We calculate the Poisson's ratio, elastic constant C11, lattice parameter a and shear modulus of 10 crystals of space group Pm-3m that contain ruthenium with PET-OMat-S in UPET, and the following table reports the results.

```
crystal,Poisson's ratio,C11 (GPa),a (Å),shear modulus (GPa)
ZrRu3C,0.23,475,4.09,162.91
ScRu3C,0.24,466,4.08,145.39
Al8Pt3Ru5,0.25,358,6.04,115.87
Ru3GaC,0.27,487,4.02,131.51
RhRu3N,0.27,509,3.99,145.75
ZnRu3N,0.29,429,4.00,117.59
Co3RuSi8,0.33,233,5.46,65.36
NiRu3Si8,0.36,206,5.62,50.69
Al8Pt5Ru3,0.36,229,6.09,59.90
Al8Pt7Ru,0.41,198,6.15,34.97
```

- On the whole, the shear modulus grows with the elastic constant C11, although the trend admits exceptions.
- One exception concerns Ru3GaC and ZrRu3C: Ru3GaC has the higher elastic constant C11, 487 GPa compared with 475 GPa, but its shear modulus, 131.51 GPa, is lower than the 162.91 GPa of ZrRu3C.
- If we separate the 3 crystals that contain carbon from the rest, their mean elastic constant C11 is 476 GPa, against 309 GPa for the remainder.